This entry collects the outward shift of the neighbours and maximum shift of a host atom of 9 silicon vacancies in crystals that contain germanium. All values come from Tersoff calculations run in LAMMPS 22 Jul 2025.

```
crystal  crystal structure                                                                                       defect  mean outward shift of neighbours (Å)  max. shift of a host atom (Å)
Si3Ge                 P3m1                                         Si vacancy (next to 1 Ge and 3 Si), cell of 71 atoms                                 0.222                           0.25
Si4Ge                   Cm                                                   Si vacancy (site 7 of 8), cell of 29 atoms                                 0.218                           0.23
Si7Ge                P-43m                                         Si vacancy (next to 1 Ge and 3 Si), cell of 31 atoms                                 0.211                           0.24
SiGe           zinc blende                                                                 Si vacancy, cell of 31 atoms                                 0.148                           0.15
Si5Ge               Cmc2_1                                                   Si vacancy (site 5 of 5), cell of 35 atoms                                 0.041                           0.39
Si2Ge                 C2/m  Si vacancy (next to 2 Ge and 2 Si), −3% biaxial strain in the (001) plane, cell of 35 atoms                                -0.170                           0.59
Si3Ge2                R-3m                                                   Si vacancy (site 2 of 3), cell of 29 atoms                                -0.589                           2.43
Si2Ge3                 R3m                                                   Si vacancy (site 3 of 4), cell of 29 atoms                                -0.593                           2.46
SiGe2                 P3m1                                                   Si vacancy (site 4 of 4), cell of 47 atoms                                -0.595                           2.47
```

The largest outward shift of the neighbours in the set belongs to the Si vacancy in Si3Ge (0.222 Å), and the smallest belongs to the Si vacancy in SiGe2 (-0.595 Å). The outward shift of the neighbours and the maximum shift of a host atom largely move against each other, and a smaller maximum shift of a host atom is found mostly among the crystals whose outward shift of the neighbours is larger. Compare the Si vacancy in Si3Ge with the Si vacancy in SiGe. The former has the larger outward shift of the neighbours, 0.222 Å against 0.148 Å, but its maximum shift of a host atom is larger, 0.25 Å against 0.15 Å.